## Table of Young's modulus, elastic constant C44 and elastic constant C11 for crystals that contain copper

This entry holds the Young's modulus, elastic constant C44 and elastic constant C11 of 6 crystals that contain copper, as calculated with SevenNet-0+D3(BJ) in SevenNet. The mean atomic mass needs no calculation, since it follows from the formula of each crystal.

<table>
<tr><th>crystal</th><th>Young's modulus (GPa)</th><th>C44 (GPa)</th><th>mean atomic mass (u)</th><th>C11 (GPa)</th></tr>
<tr><td>GaInCu2O4 (P-3m1)</td><td>83.65</td><td>10.8</td><td>47</td><td>166.2</td></tr>
<tr><td>ScGaCu2O4 (P-3m1)</td><td>99.65</td><td>12.8</td><td>38</td><td>179.5</td></tr>
<tr><td>AlInCu2O4 (P-3m1)</td><td>102.77</td><td>13.7</td><td>42</td><td>173.0</td></tr>
<tr><td>NbCuO3 (R-3c)</td><td>142.94</td><td>64.5</td><td>41</td><td>319.6</td></tr>
<tr><td>AlGaCu2O4 (P-3m1)</td><td>153.99</td><td>21.6</td><td>36</td><td>249.9</td></tr>
<tr><td>TaCuO3 (R-3c)</td><td>165.28</td><td>78.1</td><td>58</td><td>333.0</td></tr>
</table>

Broadly, a higher elastic constant C44 comes with a higher Young's modulus in this table, although the pattern is not strict. For NbCuO3 and AlGaCu2O4 the order is different: NbCuO3 has the higher elastic constant C44 (64.5 GPa versus 21.6 GPa), while its Young's modulus (142.94 GPa) is lower than that of AlGaCu2O4 (153.99 GPa). The Young's modulus is highest for TaCuO3, with 165.28 GPa, and lowest for GaInCu2O4, with 83.65 GPa. The calculations do not establish that each of these crystals can be made. Some of them are, for now, only on paper.